### Films with (001) faces that contain nickel compared by mean nearest-neighbour distance and surface energy

Calculated values of mean nearest-neighbour distance and surface energy for 11 films with (001) faces that contain nickel are collected in the table. The calculations used PET-OMat-S in UPET 0.3.1.

\begin{tabular}{lrrrr}
\hline
crystal & crystal structure & film & mean nearest-neighbour distance (Å) & surface energy (J/m²) \\
\hline
CoNiSi4(001) & C2/m & 12.9 Å & 2.3045 & 1.6 \\
Ni(001) & fcc & 6.9 Å & 2.4398 & 2.4 \\
Ni3Pt(001) & C2/m & 8.5 Å & 2.5188 & 1.8 \\
ZrNi4As2(001) & P4\_2/mnm & 5.6 Å & 2.3822 & 1.6 \\
AlNi(001) & P2\_13 & 9.3 Å & 2.4063 & 1.9 \\
Ni3Sn4(001) & C2/m & 10.2 Å & 2.5677 & 0.8 \\
Na2LiNi3O6(001) & P-1 & 18.6 Å & 1.9892 & 0.6 \\
In2Ni3Sb2(001) & C2/m & 5.0 Å & 2.5554 & 0.5 \\
BaNi2As2(001) & C2/m & 7.8 Å & 2.5015 & 0.5 \\
Ni2Si(001) & Pnma & 3.5 Å & 2.2886 & 2.0 \\
NiS2(001) & Pnma & 5.5 Å & 2.1932 & 0.3 \\
\hline
\end{tabular}

Here, knowing the surface energy of a crystal says little about its mean nearest-neighbour distance. Ni(001) shows the highest surface energy here (2.4 J/m²), NiS2(001) the lowest (0.3 J/m²).